We calculated the band gap and ionisation energy of 8 films that contain nitrogen with LAK in VASP 6.6.1. The table reports the results. Before these calculations, the structures were relaxed with r2SCAN.

```
crystal	crystal structure	film	band gap (eV)	ionisation energy (eV)
NbN(110)	I4_1md	7.1 Å	0.22	2.812
Hf2N2O(001)	C2/c	9.6 Å	0.76	2.816
YN(001)	rock salt	9.7 Å	0.86	3.409
Li4HN(001)	I4_1/a	4.9 Å	1.09	2.578
Al2PN(11-20)	R3m	5.2 Å	1.38	5.465
B3P2N(100)	Imm2	6.0 Å	1.46	5.883
NaNO2(010)	Imm2	10.8 Å	2.41	6.679
Li2CN2(100)	I4/mmm	5.5 Å	3.58	5.037
```

As a rule, a larger band gap goes with a higher ionisation energy, though the rule need not hold for every pair. Compare Li4HN(001) with Hf2N2O(001). The band gap is 1.09 eV for Li4HN(001) and 0.76 eV for Hf2N2O(001). The ionisation energy, however, is 2.578 eV for Li4HN(001) and 2.816 eV for Hf2N2O(001), so it is lower for Li4HN(001). At 6.679 eV, the ionisation energy of NaNO2(010) is the highest in the table. At the other end stands Li4HN(001), with 2.578 eV.